### Screening of crystals that contain tin: effective electron mass, formation energy and longitudinal speed of sound

Listed below are the effective electron mass, formation energy and longitudinal speed of sound of 14 crystals that contain tin, as obtained from calculations at the PBEsol level with the unnamed plane-wave code.

| crystal | structure | electron mass (mₑ) | formation energy (eV/atom) | longitudinal speed of sound (km/s) |
|---|---|---|---|---|
| SnSiO4 | C222_1 | 0.55 | −2.08 | 2.97 |
| SrCdSn2P4 | I-4 | 0.07 | −0.21 | 3.74 |
| PtSnS4 | Imma | 0.44 | −0.46 | 3.86 |
| MgSnAsP | I2_12_12_1 | 0.09 | −0.28 | 4.68 |
| IrSnSe | P2_1/c | 2.74 | −0.44 | 4.69 |
| Zn4SiSnO8 | I-4 | 0.26 | −1.73 | 5.53 |
| Sn3N4 | P31c | 0.09 | 0.23 | 5.53 |
| GeSn2N4 | P2_1/m | 0.13 | 0.13 | 5.77 |
| CaMgSn2O6 | R3 | 0.31 | −2.24 | 6.43 |
| Ge5SnN8 | I-4 | 0.18 | −0.02 | 6.84 |
| Mg2Zn2SiSnO8 | Imm2 | 0.28 | −2.13 | 6.97 |
| SiSn3O8 | P2 | 0.21 | −1.92 | 7.15 |
| Si2Ge3SnN8 | Pm | 0.31 | −0.39 | 7.56 |
| SiGeSn2O8 | P2/m | 0.23 | −1.91 | 7.80 |

With a longitudinal speed of sound of 7.80 km/s, SiGeSn2O8 stands at the top of the set. SnSiO4 stands at the bottom, with 2.97 km/s. No consistent tendency in the longitudinal speed of sound can be read from the formation energy for this set of crystals. Crystals that contain germanium, 4 in number, show a mean longitudinal speed of sound of 6.99 km/s, while the others show 5.16 km/s.